I calculated the maximum shift of a host atom and maximum gap near the Fermi level of 9 point defects in crystals that contain tungsten with r2SCAN+rVV10, using VASP, and the values are collected in the table below.

| crystal | crystal structure | defect | max. shift of a host atom (Å) | max. gap near the Fermi level (eV) |
|---|---|---|---|---|
| WMo3Te6Se2 | Pm | W-on-Mo antisite (site 2 of 3), cell of 24 atoms | 0.0 | 0.87 |
| W2Te2SeS | P3m1 | Se-on-S antisite, cell of 24 atoms | 0.0 | 0.44 |
| W3MoS8 | Pmm2 | S vacancy (site 4 of 4), cell of 23 atoms | 0.0 | 0.29 |
| W2TeSe3 | P3m1 | Se-on-Te antisite (site 1 of 2), cell of 36 atoms | 0.1 | 0.68 |
| W4TeSe7 | P3m1 | Se vacancy (site 6 of 7), cell of 35 atoms | 0.1 | 0.52 |
| WMo3Te8 | Imm2 | Te vacancy (site 3 of 4), cell of 23 atoms | 0.1 | 0.20 |
| WS2 | P6_3/mmc | O interstitial, cell of 25 atoms | 0.1 | 0.88 |
| WMoTeSe3 | P3m1 | W-on-Se antisite (site 3 of 3), cell of 24 atoms | 0.1 | 0.64 |
| WMo3Te5S3 | Cm | Mo vacancy (site 3 of 3), cell of 23 atoms | 1.9 | 0.25 |

The spread in maximum gap near the Fermi level is set by the O interstitial in WS2, at 0.88 eV, and the Te vacancy in WMo3Te8, at 0.20 eV. As far as I can tell, knowing the maximum gap near the Fermi level of a crystal in this set tells you little about its maximum shift of a host atom. I averaged the maximum gap near the Fermi level separately: 0.63 eV for the 5 crystals that contain selenium, and 0.41 eV for the rest.